Calculations with PET-OMat-S in UPET yield the formation energy and volume per atom of 12 crystals of space group Pmm2, which the table collects. Only the mean atomic mass comes from the formula. It is not an outcome of the calculations.

```
crystal        formation energy (eV/atom)  mean atomic mass (u)  volume per atom (Å³)
CuPtW2                               0.04                 156.6                 14.91
InNi3Au3Sn                           0.14                 125.1                 17.54
NiAg5Sn2                             0.02                 104.4                 18.31
In2Co3Cu3Bi2                         0.27                 101.5                 17.71
AlGaIn2Sb2As2                       -0.19                  90.0                 29.77
CoCuAg2                              0.32                  84.6                 14.77
TaNb3As2P2                          -0.79                  83.9                 16.96
Al6Co2Ni2CuPt                       -0.60                  54.6                 12.60
Al4NiCuRhRu                         -0.67                  54.3                 13.11
AlGaAsN                             -0.37                  46.4                 16.57
GaC2N                                0.68                  26.9                  8.58
Si5C3                                0.48                  22.1                 13.11
```

- With 29.77 Å³, AlGaIn2Sb2As2 has the largest volume per atom of all, while the volume per atom of GaC2N, 8.58 Å³, is the smallest in the table.
- In most cases, where the mean atomic mass is higher, the volume per atom is larger too.
- CuPtW2 and AlGaIn2Sb2As2 go against this tendency: CuPtW2 has the higher mean atomic mass of the two (156.6 u against 90.0 u), yet its volume per atom, 14.91 Å³, is smaller than that of AlGaIn2Sb2As2, 29.77 Å³.
- The mean volume per atom is 21.67 Å³ for the 3 crystals that contain indium and 14.32 Å³ for the others.